### Computed values of defect formation energy and maximum shift of a host atom for point defects in crystals that contain antimony

The table lists the defect formation energy and maximum shift of a host atom of 19 point defects in crystals that contain antimony, as calculated with PET-OMAD-S in UPET.

```
crystal,crystal structure,defect,defect formation energy (eV),max. shift of a host atom (Å)
In2SbP,P3m1,"P-on-Sb antisite, cell of 36 atoms",-0.4,0.213
GaInSbAs,Pmm2,"As-on-Sb antisite, cell of 32 atoms",-0.3,0.133
AuSn2Sb2,P-1,"Au-on-Sb antisite, cell of 30 atoms",-0.1,0.322
Al2In3Sb4As,Cm,"In-on-Al antisite (next to 4 Sb), cell of 30 atoms",0.1,0.124
SrCu2Sb2,P4/nmm,"Cu-on-Sb antisite (4-fold site), cell of 30 atoms",0.7,0.233
In4Sb3As,P-43m,"Cu interstitial, cell of 33 atoms",0.9,0.065
NaZnSb,P4/nmm,"Na interstitial, −1.5% biaxial strain in the (001) plane, cell of 25 atoms",0.9,0.389
Sb,R-3m,"Sb vacancy, cell of 31 atoms",1.3,0.194
In6SbAs2P3,P-4m2,"As-on-In antisite (site 1 of 3), cell of 24 atoms",1.7,0.072
Ga5SbAs4,Cm,"Ga-on-As antisite (site 2 of 4), cell of 30 atoms",1.7,0.058
Ga4Sb3P,P-43m,"Ga vacancy, cell of 31 atoms",2.0,0.432
SrZn2Sb2,P-3m1,"Sb vacancy, cell of 29 atoms",2.2,0.899
Al2SbAs,R3m,"Al vacancy (next to 1 As and 3 Sb), +1.5% biaxial strain in the (0001) plane, cell of 51 atoms",2.4,0.440
Ni2SbAs,P-6m2,"As interstitial, cell of 33 atoms",2.6,2.139
Ga2SbAs,R3m,"Ga vacancy (next to 4 As), cell of 31 atoms",2.8,0.398
LaYSb2Te2,P4mm,"Te interstitial, cell of 25 atoms",3.1,1.280
Rb2SbBr6,Fm-3m,"C interstitial, cell of 37 atoms",3.4,1.321
Al4Sb2AsP,Pm,"P vacancy, cell of 31 atoms",3.4,0.916
AlAuSb4O12,P2/m,"Sb vacancy (site 1 of 2), cell of 35 atoms",5.0,0.511
```

The highest defect formation energy in the table is found for the Sb vacancy in AlAuSb4O12 (5.0 eV), the lowest for the P-on-Sb antisite in In2SbP (−0.4 eV). Crystals with a higher defect formation energy tend to have a larger maximum shift of a host atom as well.

This tendency is not followed by the Ga-on-As antisite in Ga5SbAs4 and the Au-on-Sb antisite in AuSn2Sb2. Although the Ga-on-As antisite in Ga5SbAs4 has the higher defect formation energy (1.7 eV against −0.1 eV), its maximum shift of a host atom is smaller (0.058 Å against 0.322 Å). The tendency is likewise not followed by the Cu interstitial in In4Sb3As and the P-on-Sb antisite in In2SbP. The higher defect formation energy is found for the Cu interstitial in In4Sb3As (0.9 eV, compared with −0.4 eV for the P-on-Sb antisite in In2SbP), while the maximum shift of a host atom of the Cu interstitial in In4Sb3As, 0.065 Å, is smaller than that of the P-on-Sb antisite in In2SbP, 0.213 Å. A mean defect formation energy of 0.4 eV is found for the 5 crystals that contain indium, compared with 2.2 eV for the remainder.

All defects are neutral. Their energies are given for atoms exchanged with the pure elements.